**Computed maximum zone-centre phonon frequency without LO shift and volume per atom for crystals of space group R-3**

Below are 12 crystals of space group R-3, each with its maximum zone-centre phonon frequency without LO shift and volume per atom as calculated with CHGNet 0.3.0 in the chgnet package.

<table>
<tr><th>crystal</th><th>max. phonon at Γ, no LO shift (cm⁻¹)</th><th>volume per atom (Å³)</th></tr>
<tr><td>In2S3</td><td>228.28</td><td>23.756</td></tr>
<tr><td>Cr2S3</td><td>294.67</td><td>17.507</td></tr>
<tr><td>Al2S3</td><td>425.13</td><td>17.707</td></tr>
<tr><td>CuGeO3</td><td>655.32</td><td>10.201</td></tr>
<tr><td>Sr3TeO6</td><td>678.30</td><td>15.513</td></tr>
<tr><td>La2ScFeO6</td><td>708.56</td><td>12.983</td></tr>
<tr><td>La2AlFeO6</td><td>737.28</td><td>11.818</td></tr>
<tr><td>In6MoO12</td><td>766.71</td><td>12.764</td></tr>
<tr><td>Mn3SO6</td><td>772.77</td><td>11.049</td></tr>
<tr><td>Li2NbVO6</td><td>776.74</td><td>10.395</td></tr>
<tr><td>Li2NbSbO6</td><td>807.73</td><td>10.980</td></tr>
<tr><td>Li2TaNbO6</td><td>859.05</td><td>11.079</td></tr>
</table>

Of all entries, In2S3 reaches the largest volume per atom (23.756 Å³), while CuGeO3 shows the smallest (10.201 Å³). Ranking the crystals by volume per atom and by maximum zone-centre phonon frequency without LO shift gives broadly opposite orders, with a larger volume per atom usually meaning a lower maximum zone-centre phonon frequency without LO shift. The tendency does not hold between In6MoO12 and CuGeO3: the volume per atom is 12.764 Å³ for In6MoO12 and 10.201 Å³ for CuGeO3, but the maximum zone-centre phonon frequency without LO shift is 766.71 cm⁻¹ for In6MoO12 and 655.32 cm⁻¹ for CuGeO3, so In6MoO12 has the higher maximum zone-centre phonon frequency without LO shift. A further exception is Li2TaNbO6. Compared with Li2NbVO6, it shows a larger volume per atom (11.079 Å³ versus 10.395 Å³) but a maximum zone-centre phonon frequency without LO shift that is higher (859.05 cm⁻¹ versus 776.74 cm⁻¹). Averaged over the 9 crystals that contain oxygen, the volume per atom is 11.865 Å³, compared with 19.657 Å³ for the rest.